## Worked example with point defects in crystals that contain oxygen: distance to the site's neighbours, change in volume per atom and substitution energy

The table below lists the distance to the site's neighbours, change in volume per atom and substitution energy of 7 point defects in crystals that contain oxygen, all calculated with SevenNet-l3i5 in SevenNet.

| crystal | crystal structure | defect | mean distance to neighbours (Å) | change in volume (%) | substitution energy (eV) |
|---|---|---|---|---|---|
| Al2CuO4 | spinel | Si-doped, cell of 28 atoms | 1.82 | -0.35 | 0.113 |
| In2Si2O7 | Fd-3m | H-doped, cell of 44 atoms | 2.01 | -0.33 | 3.942 |
| ZnIn4CdO8 | F-43m | Sn-doped, cell of 28 atoms | 2.14 | 0.39 | 0.130 |
| Ba2CuO3 | Immm | N-doped, cell of 30 atoms | 1.99 | 0.49 | 3.960 |
| SiO2 | C2 | F-doped, cell of 24 atoms | 2.08 | 0.53 | 2.216 |
| ZrHf3O8 | P2/m | N-doped, cell of 24 atoms | 2.13 | 0.66 | 5.351 |
| HfSiO4 | I4_1/amd | As-doped, cell of 36 atoms | 2.17 | 4.02 | 8.886 |

Among these crystals, As-doped HfSiO4 has the largest distance to the site's neighbours (2.17 Å). The smallest value, 1.82 Å, is found for Si-doped Al2CuO4. One trend stands out: when the distance to the site's neighbours is larger, the change in volume per atom is in most cases larger too. Looking closely, Sn-doped ZnIn4CdO8 and F-doped SiO2 do not fit the pattern. The distance to the site's neighbours is 2.14 Å for Sn-doped ZnIn4CdO8 and 2.08 Å for F-doped SiO2, while the change in volume per atom is 0.39 % for Sn-doped ZnIn4CdO8 and 0.53 % for F-doped SiO2, so the change in volume per atom of Sn-doped ZnIn4CdO8 is smaller. All defects here are neutral. Their energies refer to atoms exchanged with the pure elements.